Crystals of 5 elements, with calculated effective hole mass, effective electron mass and volume per atom

The data cover 10 crystals of 5 elements. Their effective hole mass, effective electron mass and volume per atom were computed in VASP 6.6.1 at the PBEsol level.

```
crystal                hole mass (mₑ)  electron mass (mₑ)  volume per atom (Å³)
Sr6Li2SbAsO12 (R-3)             2.061               0.434                  13.5
KLiTaNbSe6 (R3)                 0.696               0.445                  23.7
LaScAlBiO6 (P4_2/m)             0.636               0.415                  11.8
AlGaCu2Se2S2 (C2)               0.374               0.127                  19.7
Cs2AgBiI4Br2 (I4/mmm)           0.306               0.224                  40.0
Al7InSb4As2P2 (Cm)              0.252               0.205                  25.8
MgZn2Al3Sb3Te3 (Cm)             0.196               0.102                  29.5
Al3Ga3Sb2As2P2 (Pm)             0.182               0.149                  23.9
AlGaIn2AsP3 (Amm2)              0.168               0.091                  23.3
Zn2CdHgSe2S2 (Pm)               0.134               0.057                  23.7
```

- The effective electron mass ranges from 0.057 mₑ for Zn2CdHgSe2S2 to 0.445 mₑ for KLiTaNbSe6.
- Crystals with a larger effective electron mass mostly have a larger effective hole mass as well. This is a tendency, and exceptions occur.
- Al7InSb4As2P2 and AlGaCu2Se2S2 go against this tendency. Al7InSb4As2P2 has the larger effective electron mass of the two (0.205 mₑ against 0.127 mₑ). Yet its effective hole mass is smaller (0.252 mₑ against 0.374 mₑ).
- The mean effective electron mass is 0.122 mₑ for the 3 crystals that contain gallium. It is 0.269 mₑ for the remaining crystals.